Crystals that contain oxygen, calculated band gaps

This table gives 13 crystals that contain oxygen with their band gaps, calculated in Quantum ESPRESSO 7.5 with rSCAN. Geometries come from an earlier relaxation with PBE. Mean atomic mass is not a calculated result. It follows from the formula.

```
crystal              structure  mean atomic mass (u)  band gap (eV)
Ba2SrHfTi2O9              Cmmm                  52.0          2.559
Li2TaNbO6                  R-3                  38.4          3.059
SiO2                    P3_221                  20.0          6.194
BaCuOF                  P4/nmm                  59.0          0.833
ZrMoO5                      Pm                  38.2          1.047
BaTiO3        cubic perovskite                  46.6          2.201
Sr2ZrHfO6                 I4/m                  54.1          4.240
SiO2                    P6_322                  20.0          5.982
CO2                     Pna2_1                  14.7          8.184
Ba3ZrTi2O9                Amm2                  49.5          2.798
SiO2                    rutile                  20.0          5.680
TaNbO5                      Pm                  50.6          2.107
BaTiO3                    Amm2                  46.6          2.840
```

Band gap spans from 0.833 eV for BaCuOF to 8.184 eV for CO2. A larger band gap generally goes with a lower mean atomic mass here, though not in every case. One exception: the band gap of Sr2ZrHfO6 is larger than that of ZrMoO5, 4.240 eV against 1.047 eV, yet its mean atomic mass, 54.1 u, is higher than 38.2 u. Mean band gap: 5.952 eV for the 3 crystals that contain silicon, 2.987 eV for the others. These calculations do not show whether all of these crystals can be made. Some exist only on paper.